# Band gaps: results for crystals that contain gallium

This table covers 11 crystals that contain gallium. Listed are band gaps, calculated at the LDA level with Quantum ESPRESSO 7.5. Geometries come from an earlier relaxation with PBEsol. The mean atomic mass column is derived from the formula and was not calculated.

```
crystal      structure  band gap (eV)  mean atomic mass (u)
AlGa2B3N6         P31m           3.72                  23.6
Al2GaN3          P-3m1           2.74                  27.6
GaAlN2          P4/mmm           0.94                  31.2
AlGaPN            P3m1           0.00                  35.4
Y2ScAl2GaN6         C2           0.98                  35.9
AlGaIn2N4          I-4           0.96                  47.8
AlGaIn2N4         P3m1           0.54                  47.8
GaIn2Cu3O6        C2/m           0.48                  48.8
Y6AlGaC2         Fm-3m           0.00                  65.4
Ga2SbAs           P3m1           0.00                  84.0
Ga3In2Sb5          R3m           0.00                 104.8
```

The table shows a tendency for band gap to be smaller where mean atomic mass is higher. AlGaIn2N4 (I-4) and AlGaPN do not fit this pattern. Mean atomic mass is higher for AlGaIn2N4 (I-4) (47.8 u against 35.4 u), while its band gap is larger (0.96 eV against 0.00 eV). Y2ScAl2GaN6 and GaAlN2 also break the tendency. Y2ScAl2GaN6 has the higher mean atomic mass of the two, 35.9 u against 31.2 u, but its band gap of 0.98 eV is larger than the 0.94 eV of GaAlN2. The 7 crystals that contain nitrogen have a mean band gap of 1.41 eV. The others average 0.12 eV.